The change in volume per atom, maximum gap near the Fermi level and distance to the site's neighbours of point defects in crystals that contain aluminium as calculated

The change in volume per atom, maximum gap near the Fermi level and distance to the site's neighbours shown in the table for 11 point defects in crystals that contain aluminium are not measured but computed, using r2SCAN as implemented in GPAW.

```
crystal      crystal structure                      defect  change in volume (%)  max. gap near the Fermi level (eV)  mean distance to neighbours (Å)
InAlN2                    R-3m                      25% Sn                  2.06                                0.84                           2.3300
AlIn3O6                     R3                    16.7% Ge                 -1.69                                1.99                           2.0766
AlGa4As5                   I-4  Sn-doped, cell of 40 atoms                  2.22                                0.98                           2.6225
Al5InAs6                    Cm  Sn-doped, cell of 24 atoms                  2.49                                1.00                           2.6621
Al3Ga3As4P2               P3m1  Sn-doped, cell of 36 atoms                  1.71                                1.31                           2.6068
Al3Ga2As5                  R3m  Zn-doped, cell of 30 atoms                 -0.24                                1.32                           2.4436
YAl3O6                      R3                    16.7% Ge                  6.75                                2.31                           2.1745
Al2AsP                     R3m  Ge-doped, cell of 28 atoms                  0.40                                1.40                           2.4437
Al4As3P                   Pmm2                    12.5% Pb                  4.79                                0.45                           2.7554
AlAs               zinc blende  Sn-doped, cell of 32 atoms                  1.83                                1.31                           2.6059
Al2Ga3As5                  R3m  Sn-doped, cell of 30 atoms                  1.69                                0.63                           2.5770
```

If we order the crystals by maximum gap near the Fermi level, we see that those with a larger maximum gap near the Fermi level mostly have a smaller distance to the site's neighbours, though not in every case. Compare Sn-doped Al3Ga3As4P2 with InAlN2 with 25% Sn: Sn-doped Al3Ga3As4P2 has the larger maximum gap near the Fermi level, 1.31 eV against 0.84 eV, while its distance to the site's neighbours of 2.6068 Å is larger than the 2.3300 Å of InAlN2 with 25% Sn. A further exception is Sn-doped Al5InAs6: its maximum gap near the Fermi level of 1.00 eV is larger than the 0.63 eV of Sn-doped Al2Ga3As5, yet its distance to the site's neighbours, 2.6621 Å, is larger than that of Sn-doped Al2Ga3As5, 2.5770 Å. Of all the crystals in the table, YAl3O6 with 16.7% Ge has the largest maximum gap near the Fermi level, at 2.31 eV, whereas Al4As3P with 12.5% Pb has the smallest maximum gap near the Fermi level, at 0.45 eV. Grouping the table in two, the 8 crystals that contain arsenic reach a mean maximum gap near the Fermi level of 1.05 eV, and the other crystals one of 1.71 eV.